For 8 crystals of three elements I ran rSCAN calculations in Quantum ESPRESSO 7.5. The table shows the resulting effective hole mass and effective electron mass. The crystal structures come from a prior PBE relaxation. The mean atomic mass column comes straight from the chemical formula, not from the calculations.

| crystal | mean atomic mass (u) | hole mass (mₑ) | electron mass (mₑ) |
|---|---|---|---|
| TaNbO5 (Cm) | 50.6 | 2.2 | 0.6 |
| Ca3PI3 (Pm-3m) | 76.0 | 0.4 | 0.4 |
| BaSr3S4 (Pm-3m) | 66.1 | 0.6 | 0.4 |
| NbAlO4 (Cmmm) | 30.6 | 1.7 | 0.9 |
| Ca3PCl3 (Pm-3m) | 36.8 | 0.5 | 0.5 |
| ZrSiC2 (P3m1) | 35.8 | 0.3 | 1.0 |
| K3SO2 (P3) | 30.2 | 3.2 | 0.7 |
| YAlO3 (cubic perovskite) | 32.8 | 0.8 | 0.5 |

The mean atomic mass and the effective electron mass run against each other fairly well: a higher mean atomic mass mostly means a smaller effective electron mass, with some exceptions. One case that doesn't fit is ZrSiC2 compared with K3SO2. The mean atomic mass of ZrSiC2 is 35.8 u and that of K3SO2 is 30.2 u, but the effective electron mass of ZrSiC2 (1.0 mₑ) is larger than the 0.7 mₑ of K3SO2.